Calculated ionisation energy, minimum direct gap and electron affinity for films with (110) faces

This table covers 11 films with (110) faces. For each, the ionisation energy, minimum direct gap and electron affinity were computed with LDA. VASP 6.6.1 was used. Relaxation of the structures was done beforehand, with r2SCAN.

| crystal | crystal structure | film | ionisation energy (eV) | minimum direct gap (eV) | electron affinity (eV) |
|---|---|---|---|---|---|
| SrF2(110) | fluorite | 16.3 Å | 6.78 | 5.63 | 1.153 |
| Ca2AuN(110) | Cmcm | 3.4 Å | 2.96 | 0.73 | 2.343 |
| ThSiO4(110) | I4_1/amd | 10.1 Å | 7.31 | 4.12 | 3.187 |
| Si3Sn(110) | C2/m | 11.6 Å, H-capped | 4.91 | 1.72 | 3.840 |
| BeSe(110) | zinc blende | 20.1 Å | 6.09 | 2.65 | 3.920 |
| Ba2MgSO6(110) | Fm-3m | 11.0 Å | 5.26 | 1.16 | 4.093 |
| NbBiO4(110) | Cmc2_1 | 11.3 Å | 6.75 | 2.67 | 4.214 |
| GaAs(110) | zinc blende | 10.0 Å | 5.12 | 0.93 | 4.415 |
| Cd2TeSe(110) | Pmn2_1 | 8.0 Å | 5.59 | 0.91 | 4.686 |
| TaAlO4(110) | I4_1md | 6.9 Å | 8.23 | 3.26 | 4.968 |
| BSbO4(110) | I4_1/amd | 6.7 Å | 8.35 | 1.48 | 6.863 |

When the crystals are compared, a larger minimum direct gap is usually matched by a higher ionisation energy. One exception is SrF2(110) compared with BSbO4(110): SrF2(110) has the larger minimum direct gap of the two (5.63 eV against 1.48 eV), yet its ionisation energy is lower (6.78 eV against 8.35 eV). The minimum direct gap ranges from 0.73 eV for Ca2AuN(110) to 5.63 eV for SrF2(110).